**Exercise: distance to the site's neighbours and change in volume per atom for a set of point defects in crystals that contain cobalt**

We begin with a table of 14 point defects in crystals that contain cobalt, giving the distance to the site's neighbours and change in volume per atom of each as calculated with SevenNet-0 in the program SevenNet.

```
crystal      crystal structure                                            defect  mean distance to neighbours (Å)  change in volume (%)
ZrCo2              cubic Laves                                          12.5% Hf                            2.889                −0.219
TiCo2              cubic Laves                         V-doped, cell of 24 atoms                            2.765                −0.532
CoSn2                   I4/mcm                        Fe-doped, cell of 24 atoms                            2.748                 0.013
Fe5Co2Ni2Pt               P4mm                                            20% Au                            2.735                 6.782
CoGe                     P2_13                                            25% Cu                            2.705                 3.127
CoCu5                    P-3m1                                            20% Pd                            2.647                 6.399
CoTe2                     Pnnm                                            25% Ni                            2.623                 1.115
TaCo6W                   P-6m2                                          5.56% Pt                            2.620                 2.291
CoNi2Cu3                  P3m1                                            25% Ga                            2.618                 4.480
Co2Pd                CdI2 type  12.5% Ga, −1% biaxial strain in the (0001) plane                            2.577                 0.126
Co2Si                     Pnma                        Cu-doped, cell of 24 atoms                            2.558                 0.938
Co3NiB2                   Cmmm                                          5.56% Pt                            2.539                 1.908
Fe3Co5Pt2               P4/mmm                        Ga-doped, cell of 40 atoms                            2.446                 2.897
Zn2Co3O8                P6_3mc                        Mg-doped, cell of 26 atoms                            1.957                −0.353
```

Knowing the distance to the site's neighbours of a crystal in this table tells us little about its change in volume per atom. Of the crystals listed, 3 contain nickel. Their mean change in volume per atom is 4.390 %, against 1.437 % for the others.

The change in volume per atom is largest for Fe5Co2Ni2Pt with 20% Au (6.782 %) and smallest for V-doped TiCo2 (−0.532 %). Although V-doped TiCo2 and Fe5Co2Ni2Pt with 20% Au share practically the same distance to the site's neighbours (2.765 Å, 2.735 Å), their changes in volume per atom of −0.532 % and 6.782 % are clearly apart.